# Computed lattice parameter a, effective electron mass, minimum direct gap and effective hole mass, crystals of space group P3m1 that contain nitrogen

Below are the lattice parameter a, effective electron mass, minimum direct gap and effective hole mass for 13 crystals of space group P3m1 that contain nitrogen. All values are my own calculations, done with r2SCAN in VASP.

| crystal | a (Å) | electron mass (mₑ) | minimum direct gap (eV) | hole mass (mₑ) |
|---|---|---|---|---|
| AlIn3N4 | 3.432 | 0.09 | 0.6 | 0.25 |
| AlIn2N3 | 3.390 | 0.12 | 0.7 | 0.36 |
| Al2GaIn3N6 | 3.334 | 0.14 | 0.6 | 0.46 |
| GaIn4B3N8 | 3.156 | 0.14 | 0.4 | 0.33 |
| Sc3GaIn4N8 | 3.502 | 0.20 | 1.2 | 0.52 |
| InB2PN2 | 3.137 | 0.23 | 0.6 | 0.32 |
| Y3Al2BN6 | 3.404 | 0.27 | 2.3 | 2.10 |
| TiCdN2 | 3.135 | 0.29 | 0.9 | 0.40 |
| Al5GaN6 | 3.118 | 0.31 | 4.0 | 0.77 |
| B3P2N | 3.027 | 0.38 | 1.3 | 0.30 |
| YScGaN3 | 3.248 | 0.38 | 2.2 | 0.68 |
| Sc3Al2BN6 | 3.250 | 0.72 | 3.1 | 1.82 |
| ScAlB2N4 | 2.938 | 1.25 | 2.3 | 0.81 |

I get the largest lattice parameter a for Sc3GaIn4N8, at 3.502 Å, and the smallest lattice parameter a for ScAlB2N4, at 2.938 Å. Sorting by lattice parameter a roughly reverses the order by effective electron mass, since larger lattice parameters a tend to come with smaller effective electron masses. One pair that does not fit is Sc3Al2BN6 (lattice parameter a 3.250 Å, effective electron mass 0.72 mₑ) and TiCdN2 (lattice parameter a 3.135 Å, effective electron mass 0.29 mₑ). The lattice parameter a of Sc3Al2BN6 is larger, and still its effective electron mass is larger. I see the same break in the pattern for Y3Al2BN6 compared with GaIn4B3N8. Y3Al2BN6 has a larger lattice parameter a, 3.404 Å to 3.156 Å, while its effective electron mass (0.27 mₑ) is larger than that of GaIn4B3N8 (0.14 mₑ). Among the entries, 6 crystals contain indium. Their mean lattice parameter a is 3.325 Å, while the others average 3.160 Å.